**Crystals that contain magnesium, calculated bulk modulus and maximum zone-centre phonon frequency without LO shift**

The table below lists the bulk modulus and maximum zone-centre phonon frequency without LO shift of 12 crystals that contain magnesium, all calculated with SevenNet-l3i5 in SevenNet 0.13.0.

```
crystal	bulk modulus (GPa)	max. phonon at Γ, no LO shift (cm⁻¹)
Mg3CdNi2Te6 (Pm)	37	268.7
MgZnSnO4 (Imma)	139	654.6
MgZn2Se3 (I-4m2)	51	294.5
MgPbSb4O12 (P-31m)	99	648.8
Mg2Cd2TeSe3 (Pmm2)	41	266.3
MgZn3Se4 (P3m1)	52	292.8
Mg2ZnCdO4 (Pm)	109	565.5
Mg2Sc3AlO8 (R-3m)	144	624.7
Mg3CdHg2Te6 (Pm)	32	234.5
MgTaInC (P-6m2)	97	566.1
Mg4ZnSnO6 (P2/m)	119	513.2
MgGeO2 (R-3m)	186	506.1
```

Where the bulk modulus is higher, the maximum zone-centre phonon frequency without LO shift is mostly higher as well, though not in every case. Compare MgGeO2 and MgPbSb4O12. Although MgGeO2 has the higher bulk modulus (186 GPa, with 99 GPa for MgPbSb4O12), its maximum zone-centre phonon frequency without LO shift is lower, at 506.1 cm⁻¹ against 648.8 cm⁻¹. Splitting the table, the 6 crystals that contain oxygen average 133 GPa in bulk modulus, and the rest average 52 GPa. Bulk modulus runs from 32 GPa for Mg3CdHg2Te6 up to 186 GPa for MgGeO2.